In this exercise we look at 14 crystals with the wurtzite structure. Their lattice parameter c, volume per atom and formation energy were calculated with r2SCAN+D3(BJ), using GPAW, and are listed in the table. The mean atomic mass is not a result of the calculations. It follows directly from the formula.

```
crystal	c (Å)	mean atomic mass (u)	volume per atom (Å³)	formation energy (eV/atom)
HgI	9.8896	163.75	38.52	-0.1797
CdTe	7.5350	120.00	34.35	-0.5197
HgF	8.1886	109.79	17.24	-1.0336
CdSe	7.0359	95.69	28.30	-0.7289
AlSb	7.1364	74.37	28.95	-0.2321
CdS	6.7300	72.23	24.97	-0.8461
ZnSe	6.5205	72.18	22.20	-0.8307
AsS	5.1073	53.49	24.00	0.3945
MgSe	6.7778	51.64	25.91	-1.4683
AlAs	6.5661	50.95	22.65	-0.5991
CuS	6.2069	47.80	17.03	-0.2900
GaN	5.2116	41.87	11.59	-0.6584
MgO	4.9814	20.15	11.68	-2.8894
LiF	4.7107	12.97	9.81	-3.1213
```

For the lattice parameter c, the extremes are HgI at 9.8896 Å and LiF at 4.7107 Å. A larger lattice parameter c mostly goes with a higher mean atomic mass in this table. MgSe goes against this tendency. Its lattice parameter c is larger than that of ZnSe (6.7778 Å against 6.5205 Å), yet its mean atomic mass, 51.64 u, is lower than the 72.18 u of ZnSe.